Data set of crystals of space group P-3m1 that contain oxygen with density and volume per atom

Listed below are the density and volume per atom of 11 crystals of space group P-3m1 that contain oxygen, as calculated with CHGNet 0.3.0 in the chgnet package. The column for mean atomic mass comes straight from the formula of each crystal, not from the calculations.

| crystal | density (g/cm³) | volume per atom (Å³) | mean atomic mass (u) |
|---|---|---|---|
| Li2ZnO2 | 4.1 | 9.00 | 22.3 |
| Mg2NbO3 | 5.2 | 10.15 | 31.6 |
| Sc2O3 | 4.1 | 11.27 | 27.6 |
| Sr2MnSiO6 | 4.7 | 12.50 | 35.4 |
| Ce2ZrO6 | 6.7 | 12.85 | 51.9 |
| ZnCd5O6 | 7.7 | 13.03 | 60.3 |
| Sr2MnGeO6 | 5.0 | 13.15 | 39.9 |
| Y2O3 | 5.4 | 13.89 | 45.2 |
| Sr2MnSnO6 | 5.1 | 14.61 | 44.5 |
| Sr2MnPbO6 | 5.8 | 15.32 | 53.3 |
| La2SO2 | 5.7 | 19.88 | 68.4 |

The density increases steadily down the group: Sr2MnSiO6 4.7 g/cm³, Sr2MnGeO6 5.0 g/cm³, Sr2MnSnO6 5.1 g/cm³, Sr2MnPbO6 5.8 g/cm³. Crystals with a higher density mostly have a higher mean atomic mass as well, though the rule does not hold for every pair. For Mg2NbO3 and Sr2MnGeO6 the tendency is reversed: density 5.2 g/cm³ against 5.0 g/cm³, mean atomic mass 31.6 u against 39.9 u, so Mg2NbO3 has the higher density but the lower mean atomic mass. With a density of 6.7 g/cm³ against 5.7 g/cm³ for La2SO2, Ce2ZrO6 has the higher density of the two. Here too the tendency fails, since the mean atomic mass of Ce2ZrO6 (51.9 u) is lower than that of La2SO2 (68.4 u). La2SO2 is the less dense of the two even though its atoms are heavier. The reason is that they take up more room, with a volume per atom of 19.88 Å³ against 12.85 Å³ for Ce2ZrO6.

Calculations of this kind do not show whether all of these crystals can be made. Some of them exist only on paper.